Below are 10 crystals that contain sulfur with their formation energy and minimum optical phonon frequency. Each value was computed in UPET at the PET-MAD-S 1.6 level.

```
crystal	formation energy (eV/atom)	min. optical phonon at Γ (cm⁻¹)
ZrS2 (P4_2/nmc)	-1.5888	-95.45
Zr2HfNbS8 (C222)	-1.5351	-27.86
Na6LiCuS4 (C2/m)	-1.1711	30.35
Na3AsS3 (R3c)	-1.0317	73.64
Zn2AlCuS4 (I-42m)	-1.0074	80.71
Mg2Sn2Te3S (Pmmm)	-0.6552	-158.86
In2CuAuS4 (I-4)	-0.5267	-41.58
GaAuS2 (I-42d)	-0.4591	-51.35
GaInGeS4 (I-4m2)	-0.4460	-154.70
PdS2 (Pa-3)	-0.2919	86.27
```

The minimum optical phonon frequency and the formation energy show no clear relation in this table. Top of the range in minimum optical phonon frequency: PdS2, 86.27 cm⁻¹. Bottom: Mg2Sn2Te3S, -158.86 cm⁻¹. A negative frequency in this table stands for an imaginary frequency. An imaginary frequency means that the structure is not stable in this form.